## Table of volume per atom, density and minimum direct gap for crystals of four elements

The table lists the volume per atom, density and minimum direct gap of 10 crystals of four elements, calculated with rSCAN in VASP. Of the listed quantities, the mean atomic mass is the one that does not depend on the calculations, since the formula determines it.

| crystal | volume per atom (Å³) | density (g/cm³) | mean atomic mass (u) | minimum direct gap (eV) |
|---|---|---|---|---|
| Y2ScAlO6 (R-3) | 11.285 | 5.1 | 34.57 | 5.0 |
| K2MgC2O6 (R-3m) | 11.849 | 2.8 | 20.23 | 4.8 |
| Li2AlGaO4 (Pmn2_1) | 10.255 | 3.5 | 21.82 | 4.5 |
| Rb2NbSbO6 (Fm-3m) | 13.156 | 6.1 | 48.16 | 2.5 |
| YAlInN3 (Imm2) | 11.926 | 6.3 | 45.45 | 1.8 |
| Al3In2As3P2 (R3m) | 23.945 | 4.1 | 59.73 | 1.3 |
| NaSr2AsI2 (P-6m2) | 35.930 | 4.1 | 87.83 | 1.3 |
| BaCaMg4Sb4 (P2/m) | 30.638 | 4.1 | 76.17 | 1.2 |
| BaCaMg4Bi4 (P2/m) | 32.331 | 5.7 | 111.05 | 0.8 |
| ZnCdTeSe (P3m1) | 28.791 | 5.5 | 96.09 | 0.3 |

There is a general trend in the table. When the mean atomic mass is higher, the minimum direct gap is in most cases smaller. An exception can be seen in Y2ScAlO6 and K2MgC2O6. With a mean atomic mass of 34.57 u against 20.23 u, Y2ScAlO6 has the higher mean atomic mass, and still its minimum direct gap is larger: 5.0 eV against 4.8 eV for K2MgC2O6. The largest minimum direct gap belongs to Y2ScAlO6, at 5.0 eV. The smallest minimum direct gap belongs to ZnCdTeSe, at 0.3 eV. Averaged over the 4 crystals that contain oxygen, the minimum direct gap comes to 4.2 eV, compared with 1.1 eV for the rest.